### Calculated volume per atom and density for crystals of space group R3m

Values of volume per atom and density for 9 crystals of space group R3m follow. They were calculated with PW91 in ABINIT 10.8.3. The mean atomic mass column comes from the formula alone.

```
crystal  volume per atom (Å³)  mean atomic mass (u)  density (g/cm³)
HgZnTe2                33.028                   130             6.55
ZnCdTe2                32.719                   108             5.49
ZnHgSe2                26.934                   106             6.53
ZnCdSe2                26.466                    84             5.27
WSiC2                  11.762                    59             8.33
Na3SI                  30.319                    46             2.50
Mg2AsCl                27.326                    40             2.42
MoSiC2                 11.718                    37             5.25
KNbO3                  13.339                    36             4.48
```

On the whole, the mean atomic mass is higher where the volume per atom is larger. The trend does not hold for Na3SI and ZnHgSe2. Na3SI has the larger volume per atom, 30.319 Å³ against 26.934 Å³, but its mean atomic mass is lower, 46 u against 106 u. ZnHgSe2 and Mg2AsCl have nearly the same volume per atom (26.934 Å³ and 27.326 Å³) but a clearly different mean atomic mass (106 u and 40 u).